We calculated the net spin moment per atom and volume per atom of 11 crystals that contain nickel. The method was PBE+U, and the program was VASP. The mean atomic mass is given for reference. It is obtained from the formula, not from the calculations.

<table>
<tr><th>crystal</th><th>structure</th><th>net moment per atom (μB)</th><th>mean atomic mass (u)</th><th>volume per atom (Å³)</th></tr>
<tr><td>Mn4CdNi3O12</td><td>Im-3</td><td>0.300</td><td>35.0</td><td>9.8</td></tr>
<tr><td>LiNi2SnF9</td><td>Cccm</td><td>0.000</td><td>31.8</td><td>11.7</td></tr>
<tr><td>Ca2EuZn9Ni6</td><td>P6/mmm</td><td>0.393</td><td>65.1</td><td>16.1</td></tr>
<tr><td>MnNiP2O8</td><td>P2_1/m</td><td>0.417</td><td>25.3</td><td>11.2</td></tr>
<tr><td>Ca3CrNiO6</td><td>C2/c</td><td>0.364</td><td>29.7</td><td>11.7</td></tr>
<tr><td>NiSbO3</td><td>R3</td><td>0.000</td><td>45.7</td><td>12.0</td></tr>
<tr><td>CoNi11O16</td><td>P-4m2</td><td>0.036</td><td>34.3</td><td>10.1</td></tr>
<tr><td>LiNi2AgO4</td><td>P6_3/mmc</td><td>0.250</td><td>37.0</td><td>11.3</td></tr>
<tr><td>Ni2P2O7</td><td>P2_1/c</td><td>0.000</td><td>26.5</td><td>10.7</td></tr>
<tr><td>LiNiNO4</td><td>Pnma</td><td>0.286</td><td>20.5</td><td>11.8</td></tr>
<tr><td>MgTl2NiF7</td><td>Imma</td><td>0.000</td><td>56.8</td><td>14.9</td></tr>
</table>

Knowing the net spin moment per atom of a crystal in this table does not help predict its mean atomic mass.